## Density and mean nearest-neighbour distance of crystals of space group R-3

The density and mean nearest-neighbour distance listed here for 11 crystals of space group R-3 are calculated values (PET-OMAD-S, UPET 0.3.1). The mean atomic mass is taken from the formula, not computed.

| crystal | mean atomic mass (u) | density (g/cm³) | mean nearest-neighbour distance (Å) |
|---|---|---|---|
| Li2TaNbSe6 | 76 | 6.1 | 2.55 |
| AlInTe3 | 105 | 6.0 | 2.80 |
| SrSnB2O6 | 32 | 4.5 | 1.56 |
| Mo6SbSe8 | 89 | 7.4 | 2.54 |
| TiTa6 | 162 | 15.4 | 2.82 |
| GaInO3 | 47 | 6.9 | 1.99 |
| Li8SnO6 | 18 | 3.4 | 1.92 |
| Li2TaSbO6 | 41 | 6.5 | 1.96 |
| Lu2ScAlO6 | 52 | 7.5 | 2.00 |
| Mo6SbS8 | 64 | 6.0 | 2.41 |
| Mo6SbTe8 | 115 | 7.9 | 2.73 |

The mean nearest-neighbour distance is largest for TiTa6 (2.82 Å) and smallest for SrSnB2O6 (1.56 Å). Crystals with a higher mean atomic mass tend to have a larger mean nearest-neighbour distance. The tendency fails for SrSnB2O6 compared with Li8SnO6. Its mean atomic mass is higher (32 u against 18 u), but its mean nearest-neighbour distance is smaller (1.56 Å against 1.92 Å).